Calculated density of states near the Fermi level, density, elastic constant C12 and elastic constant C44 for elemental crystals

For 12 elemental crystals, the table gives the density of states near the Fermi level, density, elastic constant C12 and elastic constant C44 as calculated in SIESTA at the AM05 level.

```
crystal	DOS within 0.2 eV of the Fermi level (states/eV per atom)	density (g/cm³)	C12 (GPa)	C44 (GPa)
Na (bcc)	0.434	1.041	8.00	7
Li (bcc)	0.477	0.572	12.03	13
Mg (fcc)	0.463	1.783	32.13	27
Sn (diamond)	0.052	5.529	29.47	28
Sc (bcc)	2.495	3.110	57.12	37
Sc (fcc)	1.861	3.139	46.69	37
Al (fcc)	0.381	2.833	71.29	47
Ge (diamond)	0.015	5.109	47.47	62
Hf (fcc)	1.398	13.775	97.73	72
Ag (bcc)	0.277	10.529	113.33	74
Cu (fcc)	0.285	9.435	155.26	105
Mo (bcc)	0.606	10.382	175.50	110
```

Of all entries, Sc (bcc) has the highest density of states near the Fermi level (2.495 states/eV per atom) and Ge the lowest density of states near the Fermi level (0.015 states/eV per atom). The density does not follow the density of states near the Fermi level in any clear way here.